**Calculated effective electron mass and effective hole mass of crystals of three elements**

Below are the effective electron mass and effective hole mass of 8 crystals of three elements. They come from rev-vdW-DF2 calculations in Quantum ESPRESSO. The mean atomic mass comes from the chemical formula, not from the calculations.

| crystal | structure | electron mass (mₑ) | mean atomic mass (u) | hole mass (mₑ) |
|---|---|---|---|---|
| SnPb3Br8 | P-6m2 | 0.91 | 115 | 1.75 |
| WMoO6 | Pmc2_1 | 0.80 | 47 | 1.75 |
| AlBN2 | Amm2 | 0.48 | 16 | 1.23 |
| SnPbCl4 | P2/m | 0.53 | 78 | 1.18 |
| CdSn3O4 | P4mm | 0.96 | 67 | 0.92 |
| MgPbS2 | P3m1 | 0.49 | 74 | 0.66 |
| GeSnS2 | Cmc2_1 | 0.31 | 64 | 0.35 |
| Ge4TeSe3 | P4mm | 0.20 | 82 | 0.10 |

Crystals with a larger effective hole mass tend to have a larger effective electron mass. WMoO6 and CdSn3O4 go against this trend. The effective hole mass of WMoO6 is larger (1.75 mₑ against 0.92 mₑ). Yet its effective electron mass is smaller: 0.80 mₑ against 0.96 mₑ.